**Computed Poisson's ratio and density for crystals that contain hafnium**

The data set covers 11 crystals that contain hafnium. For each of them it gives the Poisson's ratio and density, calculated with PET-OMAD-S+D3(BJ) using UPET.

| crystal | structure | Poisson's ratio | density (g/cm³) |
|---|---|---|---|
| Hf2Si3C5 | P3m1 | 0.38 | 6.81 |
| ZrHf3Pb4S12 | Pm | 0.21 | 7.16 |
| HfSe2 | Pa-3 | 0.37 | 8.28 |
| HfO2 | P4_2/nmc | 0.31 | 10.93 |
| HfRhAs | half-Heusler | 0.35 | 11.18 |
| ZrHfPb2S6 | Pmc2_1 | 0.21 | 6.82 |
| Hf3Ge3N8 | P-6 | 0.38 | 7.19 |
| Zr3HfSi4Se4 | I4mm | 0.22 | 7.09 |
| BaHfS3 | P4mm | 0.26 | 5.82 |
| Hf3Si3N8 | C2 | 0.31 | 7.68 |
| ZrHf3Si4Se4 | I4mm | 0.23 | 8.56 |

For the crystals that contain zirconium, 4 in number, the mean Poisson's ratio is 0.22. The rest come to 0.34. Knowing the Poisson's ratio of a crystal here says little about its density.